Calculations with SevenNet-l3i5 in SevenNet gave the Poisson's ratio, maximum zone-centre phonon frequency without LO shift and mean nearest-neighbour distance shown below for 10 crystals of space group Pm.

| crystal | Poisson's ratio | max. phonon at Γ, no LO shift (cm⁻¹) | mean nearest-neighbour distance (Å) |
|---|---|---|---|
| Si2GeSnO8 | 0.25 | 872.05 | 1.8500 |
| SiGeSn2O8 | 0.27 | 805.27 | 1.9178 |
| FeCoNi2B4 | 0.35 | 686.61 | 1.9561 |
| HfSi3Ge2C2 | 0.39 | 803.94 | 2.0213 |
| Ni3PtSi3Ge | 0.36 | 386.77 | 2.3353 |
| NiPd3Ir2Si3 | 0.40 | 403.15 | 2.3896 |
| NiPd2IrSi4 | 0.38 | 392.54 | 2.3909 |
| NiRu3Si3Ge | 0.34 | 401.62 | 2.4130 |
| PdPt2RuSi4 | 0.39 | 374.35 | 2.4335 |
| In2AsP | 0.28 | 317.55 | 2.6103 |

The maximum zone-centre phonon frequency without LO shift ranges from 317.55 cm⁻¹ for In2AsP to 872.05 cm⁻¹ for Si2GeSnO8. Crystals with a larger mean nearest-neighbour distance mostly have a lower maximum zone-centre phonon frequency without LO shift. Compare NiRu3Si3Ge and Ni3PtSi3Ge. The mean nearest-neighbour distance is 2.4130 Å for NiRu3Si3Ge and 2.3353 Å for Ni3PtSi3Ge, and the maximum zone-centre phonon frequency without LO shift is 401.62 cm⁻¹ for NiRu3Si3Ge and 386.77 cm⁻¹ for Ni3PtSi3Ge. The crystal with the larger mean nearest-neighbour distance thus has the higher maximum zone-centre phonon frequency without LO shift, against the tendency. For the 3 crystals that contain palladium, the mean maximum zone-centre phonon frequency without LO shift is 390.01 cm⁻¹, compared with 610.54 cm⁻¹ for the others.